The table lists the layer spacing, mean nearest-neighbour distance and interlayer binding energy of 13 sheets that contain sulfur, which I calculated with PET-OMat-S+D3(BJ) in UPET 0.3.1.

```json
[
  {"crystal": "Bi2S3", "form": "parallel, S over S", "layer spacing (Å)": 10.13, "mean nearest-neighbour distance (Å)": 2.777, "binding energy of the two layers (J/m²)": 0.18},
  {"crystal": "GaInTeS", "form": "turned 180°, S over Te", "layer spacing (Å)": 8.87, "mean nearest-neighbour distance (Å)": 2.603, "binding energy of the two layers (J/m²)": 0.19},
  {"crystal": "GaInSeS", "form": "turned 180°, Se over In", "layer spacing (Å)": 8.05, "mean nearest-neighbour distance (Å)": 2.511, "binding energy of the two layers (J/m²)": 0.30},
  {"crystal": "GaInS2", "form": "turned 180°, S over Ga", "layer spacing (Å)": 7.91, "mean nearest-neighbour distance (Å)": 2.446, "binding energy of the two layers (J/m²)": 0.28},
  {"crystal": "Ga2SeS", "form": "turned 180°, S over a hollow", "layer spacing (Å)": 7.77, "mean nearest-neighbour distance (Å)": 2.413, "binding energy of the two layers (J/m²)": 0.28},
  {"crystal": "MoS2", "form": "turned 180°, S over S", "layer spacing (Å)": 6.58, "mean nearest-neighbour distance (Å)": 2.399, "binding energy of the two layers (J/m²)": 0.34},
  {"crystal": "MoTeS", "form": "parallel, Te over Mo", "layer spacing (Å)": 6.41, "mean nearest-neighbour distance (Å)": 2.516, "binding energy of the two layers (J/m²)": 0.59},
  {"crystal": "WSeS", "form": "parallel, S over a hollow", "layer spacing (Å)": 6.29, "mean nearest-neighbour distance (Å)": 2.454, "binding energy of the two layers (J/m²)": 0.53},
  {"crystal": "WS2", "form": "parallel, S over W", "layer spacing (Å)": 6.15, "mean nearest-neighbour distance (Å)": 2.409, "binding energy of the two layers (J/m²)": 0.49},
  {"crystal": "SnSeS", "form": "turned 180°, Se over Se", "layer spacing (Å)": 5.98, "mean nearest-neighbour distance (Å)": 2.642, "binding energy of the two layers (J/m²)": 0.32},
  {"crystal": "SiS2", "form": "parallel, S over a deeper S", "layer spacing (Å)": 5.82, "mean nearest-neighbour distance (Å)": 2.302, "binding energy of the two layers (J/m²)": 0.31},
  {"crystal": "ZrS2", "form": "turned 180°, S over a deeper S", "layer spacing (Å)": 5.78, "mean nearest-neighbour distance (Å)": 2.559, "binding energy of the two layers (J/m²)": 0.37},
  {"crystal": "PtS2", "form": "parallel, S over Pt", "layer spacing (Å)": 5.26, "mean nearest-neighbour distance (Å)": 2.388, "binding energy of the two layers (J/m²)": 0.43}
]
```

Crystals with a larger layer spacing mostly have a lower interlayer binding energy. MoTeS and SiS2 go against this. MoTeS has the larger layer spacing of the two (6.41 Å against 5.82 Å), but its interlayer binding energy of 0.59 J/m² is higher than the 0.31 J/m² of SiS2. I also see the tendency broken for WSeS against ZrS2. With 6.29 Å, WSeS has a larger layer spacing than ZrS2 (5.78 Å), while its interlayer binding energy (0.53 J/m²) is higher than that of ZrS2 (0.37 J/m²). At the top of the range in interlayer binding energy is MoTeS with 0.59 J/m², at the bottom Bi2S3 with 0.18 J/m². For the 4 crystals that contain gallium, the interlayer binding energy averages 0.26 J/m², while the others average 0.40 J/m².